# Values of effective electron mass and band gap in crystals that contain oxygen

Calculations with r2SCAN, run in the unnamed plane-wave code, provide the effective electron mass and band gap of the 15 crystals that contain oxygen below. The crystal structures come from an earlier relaxation with a different method, r2SCAN+rVV10. The mean atomic mass listed here derives from the formula and needs no calculation.

| crystal | structure | electron mass (mₑ) | band gap (eV) | mean atomic mass (u) |
|---|---|---|---|---|
| CrH2O2 | Cmc2_1 | 0.59 | 1.2 | 17.20 |
| NiO2 | CdI2 type | 0.82 | 1.3 | 30.23 |
| NiIClO8 | R3 | 0.80 | 2.1 | 31.73 |
| MoO3 | P2_1/m | 1.07 | 2.3 | 35.99 |
| MgGe5O6 | Pmm2 | 0.45 | 0.8 | 40.29 |
| MgGe4SnO6 | Pmm2 | 0.43 | 0.6 | 44.13 |
| MgGe3Sn2O6 | Pmm2 | 0.53 | 1.0 | 47.97 |
| CaZnSn2O4 | P4mm | 0.70 | 1.7 | 50.86 |
| MgSn3O4 | P4mm | 0.47 | 1.2 | 55.55 |
| MgGeSn4O6 | Pmm2 | 0.41 | 0.3 | 55.65 |
| ZnCdSn2O4 | P4mm | 0.38 | 1.2 | 59.90 |
| GeSn3O4 | P4mm | 0.26 | 0.4 | 61.59 |
| W3MoO8 | P-6m2 | 0.63 | 0.4 | 64.62 |
| PtO2 | CdI2 type | 0.87 | 1.7 | 75.69 |
| PbO | P6_3mc | 0.54 | 1.9 | 111.60 |

The table shows a tendency for the effective electron mass to be larger when the band gap is larger. Compared with W3MoO8, ZnCdSn2O4 has a larger band gap (1.2 eV against 0.4 eV) and still an effective electron mass that is smaller (0.38 mₑ against 0.63 mₑ).

At 1.07 mₑ, the effective electron mass of MoO3 is the largest in the table. The smallest effective electron mass belongs to GeSn3O4, with 0.26 mₑ. Averaged over the 5 crystals that contain germanium, the effective electron mass is 0.42 mₑ. The remaining crystals average 0.69 mₑ.